**Effective hole mass, volume per atom and minimum direct gap across crystals that contain silver**

Here are effective hole mass, volume per atom and minimum direct gap for 9 crystals that contain silver. All values come from LDA calculations run in CP2K 2026.2.

```
crystal             hole mass (mₑ)  volume per atom (Å³)  minimum direct gap (eV)
ScAgI4 (P2/m)                0.555                 32.85                    0.643
AlGaAg2Te4 (I-4)             0.159                 29.37                    0.667
Mg2GaAgSe4 (I-42m)           0.340                 24.81                    1.136
MgAg2GeSe4 (I-4)             0.150                 24.65                    0.336
AlGaAg2Se4 (I-4)             0.189                 23.63                    0.568
NaAgCl2 (P-3m1)              1.206                 20.14                    1.301
ZnCuAgGeS4 (I-4)             0.210                 18.95                    0.354
YTi2AgO6 (I-42m)             1.774                 10.73                    1.297
Ti2InAgO6 (I-42m)            2.078                 10.69                    1.456
```

The minimum direct gap of Ti2InAgO6 is largest in the table at 1.456 eV, while that of MgAg2GeSe4 is smallest at 0.336 eV. In most cases the crystal with the larger effective hole mass also has the larger minimum direct gap. Not every pair follows it. For ZnCuAgGeS4 the effective hole mass is 0.210 mₑ and for AlGaAg2Te4 it is 0.159 mₑ, but the minimum direct gap of ZnCuAgGeS4 (0.354 eV) is smaller than that of AlGaAg2Te4 (0.667 eV).